Point defects in crystals that contain niobium: distance to the site's neighbours and change in volume per atom

Calculated values of distance to the site's neighbours and change in volume per atom are reported here for 13 point defects in crystals that contain niobium. All calculations used PET-OMat-S as implemented in UPET.

| crystal | crystal structure | defect | mean distance to neighbours (Å) | change in volume (%) |
|---|---|---|---|---|
| Nb6AlIn | Pm-3 | 4.17% Ta | 3.0566 | -0.019 |
| NbSi2 | P6_222 | 11.1% V | 2.6659 | -1.376 |
| TaNbCN | Pmm2 | 12.5% P | 2.4548 | 3.266 |
| TiNbRu2 | Heusler | 25% Mo | 2.7646 | 0.204 |
| TaNbN2 | P-6 | H-doped, cell of 36 atoms | 2.1571 | -0.383 |
| NbP | I4_1md | 10% Se | 2.6129 | 0.991 |
| NbCo2 | cubic Laves | Hf-doped, cell of 24 atoms | 2.8448 | 0.846 |
| Nb4Sn3 | I4/mmm | Ga-doped, cell of 35 atoms | 3.1606 | -0.779 |
| TaNbN | Cm | 16.7% S | 2.3563 | 4.932 |
| YNbO4 | C2/c | 3.12% N | 1.9094 | 0.236 |
| NbC | rock salt | 6.25% N | 2.3219 | -0.020 |
| NbVO5 | Cm | Ta-doped, cell of 28 atoms | 2.0173 | -0.839 |
| Li2NbCo3O8 | R-3m | Cd-doped, cell of 28 atoms | 2.2525 | 6.304 |

Of all entries, Cd-doped Li2NbCo3O8 shows the largest change in volume per atom (6.304 %) and NbSi2 with 11.1% V the smallest (-1.376 %). Sorting the entries by change in volume per atom does not produce any clear trend in distance to the site's neighbours.